**Table of band gap and electron affinity for films that contain aluminium**

For 10 films that contain aluminium, we calculated the band gap and electron affinity with HSE06 in VASP, and the results are gathered in the table below. The crystal structures were not relaxed with the same method. That step had already been done with r2SCAN.

\begin{tabular}{lrrrr}
\hline
crystal & crystal structure & film & band gap (eV) & electron affinity (eV) \\
\hline
AlP(11-20) & NiAs type & 7.2 Å & 0.314 & 5.93 \\
AlGa4Sb5(100) & Imm2 & 6.5 Å & 0.600 & 4.47 \\
Al4GaAsP4(11-20) & R3m & 5.8 Å & 1.101 & 4.87 \\
AlTlAsP(11-20) & P3m1 & 10.3 Å & 1.160 & 4.10 \\
Al2SbAs(11-20) & P3m1 & 10.4 Å & 1.711 & 3.71 \\
Al3Ga2Sb5(100) & Imm2 & 4.4 Å & 1.916 & 3.56 \\
Al5SbAs2P2(010) & Imm2 & 4.0 Å & 2.070 & 3.32 \\
AlAs(10-10) & wurtzite & 13.9 Å & 2.162 & 3.60 \\
Al3GaBiAs3(11-20) & R3m & 4.1 Å & 2.298 & 3.38 \\
Al3GaO6(11-20) & R-3 & 7.3 Å & 4.953 & 3.98 \\
\hline
\end{tabular}

There is a general tendency for the band gap to be smaller in crystals whose electron affinity is larger. Not every pair follows this. Although Al3GaO6(11-20) has a larger electron affinity than Al3Ga2Sb5(100) (3.98 eV against 3.56 eV), its band gap is larger (4.953 eV against 1.916 eV). If we separate out the 4 crystals that contain phosphorus, their electron affinity averages 4.55 eV. For the rest, the average is 3.78 eV. The electron affinity ranges from 3.32 eV for Al5SbAs2P2(010) up to 5.93 eV for AlP(11-20).